## Point defects in crystals that contain aluminium and their calculated maximum atomic spin moment and maximum gap near the Fermi level

The table below contains 14 point defects in crystals that contain aluminium, together with their maximum atomic spin moment and maximum gap near the Fermi level as calculated in SIESTA 5.4.2 with PBEsol+D3(BJ). Prior to the calculations, each crystal structure had been relaxed with PBEsol.

<table>
<tr><th>crystal</th><th>crystal structure</th><th>defect</th><th>max. spin moment of an atom (μB)</th><th>max. gap near the Fermi level (eV)</th></tr>
<tr><td>Al2In2AsP3</td><td>Cm</td><td>As vacancy, +0.5% biaxial strain in the (001) plane, cell of 31 atoms</td><td>0.25</td><td>1.028</td></tr>
<tr><td>AlInCdO4</td><td>Cm</td><td>Cd vacancy, −1.6% biaxial strain in the (11-20) plane, cell of 27 atoms</td><td>0.40</td><td>1.307</td></tr>
<tr><td>Al4Bi2O9</td><td>Pbam</td><td>N-doped, cell of 30 atoms</td><td>0.85</td><td>1.316</td></tr>
<tr><td>Al3GaIn2N6</td><td>Cm</td><td>C-doped, cell of 36 atoms</td><td>0.38</td><td>1.376</td></tr>
<tr><td>Zn3AlInO6</td><td>R3m</td><td>Zn vacancy (site 2 of 3), cell of 32 atoms</td><td>0.44</td><td>1.630</td></tr>
<tr><td>AlGaIn2O6</td><td>P-6m2</td><td>In vacancy, cell of 29 atoms</td><td>0.36</td><td>1.832</td></tr>
<tr><td>GaAlN2</td><td>Pmn2_1</td><td>O-doped, cell of 32 atoms</td><td>0.30</td><td>2.162</td></tr>
<tr><td>Al2GaInO6</td><td>Cm</td><td>Al vacancy (6-fold site), cell of 29 atoms</td><td>0.62</td><td>2.495</td></tr>
<tr><td>Zn2AlGa3O8</td><td>R-3m</td><td>Zn vacancy, cell of 27 atoms</td><td>0.48</td><td>2.736</td></tr>
<tr><td>AlGaO3</td><td>R32</td><td>Al vacancy, cell of 39 atoms</td><td>0.37</td><td>3.740</td></tr>
<tr><td>NaAlSi2O6</td><td>C2/c</td><td>Al vacancy, cell of 39 atoms</td><td>0.52</td><td>5.075</td></tr>
<tr><td>LiAlO2</td><td>R-3m</td><td>N-doped, −0.75% biaxial strain in the (0001) plane, cell of 28 atoms</td><td>0.66</td><td>5.495</td></tr>
<tr><td>Al2O3</td><td>R-3c</td><td>Al vacancy, cell of 39 atoms</td><td>0.43</td><td>5.671</td></tr>
<tr><td>AlF3</td><td>Cmcm</td><td>Cd-doped, cell of 24 atoms</td><td>0.16</td><td>6.535</td></tr>
</table>

Within this table, the maximum gap near the Fermi level and the maximum atomic spin moment appear to be unrelated. Although the maximum gap near the Fermi level of the Cd vacancy in AlInCdO4 (1.307 eV) is close to that of N-doped Al4Bi2O9 (1.316 eV), their maximum atomic spin moment differs clearly: 0.40 μB against 0.85 μB.